Runs in GPAW with PBEsol+D3 gave the band gap, layer spacing and mean nearest-neighbour distance of the 7 sheets that contain selenium listed in the table.

| crystal | form | band gap (eV) | layer spacing (Å) | mean nearest-neighbour distance (Å) |
|---|---|---|---|---|
| BiSbTe2Se | parallel, Te over Se | 0.3 | 9.68 | 2.989 |
| GaTlTeSe | 2 layers | 0.4 | 8.13 | 2.632 |
| Ga2TeSe | 4 layers | 0.4 | 8.07 | 2.491 |
| GaInSeS | turned 180°, Se over Ga | 1.2 | 7.98 | 2.489 |
| Al2SeS | 4 layers | 1.3 | 7.97 | 2.375 |
| SnSe2 | 3 layers | 0.6 | 5.88 | 2.706 |
| SnSeS | turned 180°, Se over Se | 0.8 | 5.77 | 2.621 |

The table showed a tendency for the layer spacing to be smaller in crystals whose band gap was larger. GaInSeS and SnSe2 were one exception. Although GaInSeS had the larger band gap (1.2 eV, against 0.6 eV for SnSe2), its layer spacing of 7.98 Å was larger than the 5.88 Å of SnSe2. Another exception was found for Al2SeS and SnSeS. Al2SeS showed a larger band gap than SnSeS, 1.3 eV against 0.8 eV, while its layer spacing was larger, 7.97 Å against 5.77 Å. Averaged over the 3 crystals that contain tellurium, the layer spacing was 8.63 Å, against 6.90 Å for the rest. Of the crystals in the table, BiSbTe2Se had the largest layer spacing (9.68 Å) and SnSeS the smallest layer spacing (5.77 Å).